Density and mean nearest-neighbour distance of crystals that contain hafnium

The workflow computed density and mean nearest-neighbour distance for 8 crystals that contain hafnium. It used PBEsol as the method and SIESTA 5.4.2 as the program. The results are collected in the following table.

| crystal | density (g/cm³) | mean nearest-neighbour distance (Å) |
|---|---|---|
| HfTiO4 (P4/nbm) | 7.81 | 1.9189 |
| ZrHfTi2O8 (P422) | 6.58 | 1.9196 |
| HfTi3C2N2 (Pmmm) | 7.54 | 2.1421 |
| Hf2Nb4B3C2 (C2) | 9.09 | 2.2217 |
| HfTa2C3 (Cmmm) | 14.06 | 2.2331 |
| HfNi2Si2 (I4/mmm) | 8.83 | 2.3670 |
| HfNbP2 (P-3m1) | 8.26 | 2.5203 |
| Hf3TiW8 (R3m) | 16.02 | 2.8044 |

- Crystals with a larger mean nearest-neighbour distance mostly have a higher density as well.
- The tendency does not hold for every pair. For HfNbP2, the mean nearest-neighbour distance is larger than for Hf2Nb4B3C2 (2.5203 Å and 2.2217 Å), but the density is lower (8.26 g/cm³ and 9.09 g/cm³).
- For Hf2Nb4B3C2 the mean nearest-neighbour distance is 2.2217 Å, and for HfTa2C3 it is 2.2331 Å. These are close. The density is 9.09 g/cm³ and 14.06 g/cm³, which is a clear difference.